Crystals that contain scandium: elastic constant C44, volume per atom, shear modulus and elastic constant C11

The table lists 15 crystals that contain scandium. For each, it gives the elastic constant C44, volume per atom, shear modulus and elastic constant C11. All values were calculated with SevenNet-l3i5 in SevenNet. Keep one limit in mind. The calculations do not show which crystals can be made. Some exist only in theory.

| crystal | structure | C44 (GPa) | volume per atom (Å³) | shear modulus (GPa) | C11 (GPa) |
|---|---|---|---|---|---|
| Sc3AlN4 | Pm-3m | 152 | 10.932 | 134.92 | 354.08 |
| Sc2CuSiN4 | P-6m2 | 47 | 11.433 | 21.35 | 156.68 |
| ScN | rock salt | 146 | 11.472 | 140.62 | 376.65 |
| ScNbC2 | R-3m | 146 | 11.931 | 148.88 | 410.11 |
| Sc3GaO6 | R-3 | 60 | 11.999 | 70.57 | 285.33 |
| CaSc2TiO6 | R3 | 62 | 12.165 | 66.89 | 272.62 |
| ScInN2 | P4/mmm | 93 | 12.302 | 96.71 | 323.60 |
| La2ScGaO6 | Fm-3m | 48 | 12.677 | 61.73 | 282.41 |
| YScAlBiO6 | R3 | 58 | 12.782 | 58.68 | 259.94 |
| La2LuScO6 | R3 | 41 | 16.347 | 51.51 | 210.41 |
| MgSc3C | Pm-3m | 35 | 19.349 | 42.79 | 166.50 |
| Ca2Sc2As2C | P-6m2 | 32 | 23.053 | 25.29 | 96.66 |
| La2ScIn9 | P-3m1 | 12 | 26.182 | 13.24 | 65.81 |
| Ba2Sc2As2C | P-6m2 | 18 | 26.878 | 17.90 | 71.87 |
| Sc3AgAs2Se2 | P-4m2 | 10 | 28.724 | 8.16 | 59.01 |

- The top value of the volume per atom belongs to Sc3AgAs2Se2: 28.724 Å³. The bottom value belongs to Sc3AlN4: 10.932 Å³.
- Compare the volume per atom with the elastic constant C44. Crystals with a larger volume per atom mostly have a lower elastic constant C44. This is a tendency, not a rule.
- An exception is ScInN2 compared with Sc2CuSiN4. Its volume per atom is larger: 12.302 Å³ versus 11.433 Å³. Its elastic constant C44 is higher: 93 GPa versus 47 GPa.
- Group the crystals by whether they contain arsenic. The 3 that do average 26.218 Å³ in volume per atom. The others average 14.131 Å³.
- ScNbC2 and Sc3GaO6 have nearly the same volume per atom: 11.931 Å³ and 11.999 Å³. Their elastic constant C44 differs clearly: 146 GPa and 60 GPa.